Crystals of space group R32 that contain oxygen: volume per atom and density

Here are the volume per atom and density of 14 crystals of space group R32 that contain oxygen, as obtained from PET-OMat-S calculations with UPET. The mean atomic mass is given by the composition, so it does not come out of the calculations. The calculations do not settle whether each of these crystals can be made. Some are paper structures only.

```
crystal    mean atomic mass (u)  volume per atom (Å³)  density (g/cm³)
HgGeO3                     64.2                  12.3              8.7
Co3Au3O8                   64.0                  12.5              8.5
Mn3Au3O8                   63.1                  13.3              7.9
LaTi2BiO6                  54.0                  12.5              7.2
BaHfTi2O6                  50.8                  12.6              6.7
NaLiTa2O6                  48.8                  11.6              7.0
Zn5CdO6                    44.6                  12.6              5.9
ScInO3                     41.6                  12.6              5.5
YSc2InO6                   39.0                  12.8              5.1
CrGaO3                     33.9                  10.2              5.5
SrZrAl2O6                  32.9                  10.5              5.2
VCrO3                      30.2                  10.5              4.8
AlGaO3                     28.9                   9.4              5.1
SrTi2B2O7                  26.4                  16.2              2.7
```

SrTi2B2O7 has the largest volume per atom in the table at 16.2 Å³, and AlGaO3 the smallest volume per atom at 9.4 Å³. I could not find a consistent link between the mean atomic mass and the volume per atom in these data. For the 3 crystals that contain titanium, the mean volume per atom comes to 13.8 Å³, compared with 11.7 Å³ for all other entries.